The table below lists the volume per atom and formation energy of 10 crystals that contain germanium, all calculated with PBEsol in VASP.

```
crystal              volume per atom (Å³)  formation energy (eV/atom)
TiGeO4 (Pmmm)                       9.927                     −2.4588
Li4ZnGeO4 (C2/m)                   10.148                     −1.4963
La2TiGeO7 (Cmc2_1)                 12.242                     −3.0486
NiPd2PtGe2 (P-4m2)                 14.458                     −0.5000
NiPtRu2Ge4 (Pm)                    14.628                     −0.3472
CrGe2S3 (Immm)                     17.712                     −0.2892
Ge5Se3S2 (Immm)                    20.530                     −0.2418
Sc2GeSnSb2S8 (C222)                22.075                     −0.7982
Ge5Pb (I-4m2)                      25.544                      0.1381
GeSb2Te2Se2 (R3m)                  26.421                     −0.0379
```

A higher formation energy mostly comes with a larger volume per atom in this table, though not in every case. Exceptions exist. For NiPtRu2Ge4, the formation energy is −0.3472 eV/atom and the volume per atom 14.628 Å³, for Sc2GeSnSb2S8 they are −0.7982 eV/atom and 22.075 Å³, so the formation energy of NiPtRu2Ge4 is higher while its volume per atom is smaller. On average, the formation energy is −2.3346 eV/atom for the 3 crystals that contain oxygen, and −0.2966 eV/atom for the others.